**Crystals of space group P3m1 that contain arsenic: density and lattice parameter a**

For 11 crystals of space group P3m1 that contain arsenic I computed the density and lattice parameter a with SevenNet-l3i5+D3(BJ) in SevenNet 0.13.0, and the results are collected in the table below. The mean atomic mass given in the table is derived from the formula alone.

| crystal | density (g/cm³) | a (Å) | mean atomic mass (u) |
|---|---|---|---|
| Al3AsP2 | 2.9 | 3.9009 | 36 |
| Al4As3P | 3.4 | 3.9614 | 45 |
| GaAlAs2 | 4.5 | 4.0096 | 62 |
| Al4SbAs3 | 3.9 | 4.0767 | 57 |
| Al4BiAs3 | 4.5 | 4.0768 | 68 |
| CaLiGaAs2 | 4.3 | 4.1295 | 53 |
| GaInAs2 | 5.4 | 4.1725 | 84 |
| AlIn2As3 | 5.0 | 4.2215 | 80 |
| AlIn3As4 | 5.1 | 4.2425 | 84 |
| In3SbAs2 | 5.5 | 4.4191 | 103 |
| AlIn2Sb2As | 5.2 | 4.4282 | 96 |

Crystals with a larger lattice parameter a tend to have a higher mean atomic mass as well, though the trend is not strict. One pair that goes against the trend is CaLiGaAs2 and GaAlAs2. The lattice parameter a is 4.1295 Å for CaLiGaAs2 and 4.0096 Å for GaAlAs2, while the mean atomic mass is 53 u and 62 u, so the mean atomic mass of CaLiGaAs2 is lower despite its larger lattice parameter a.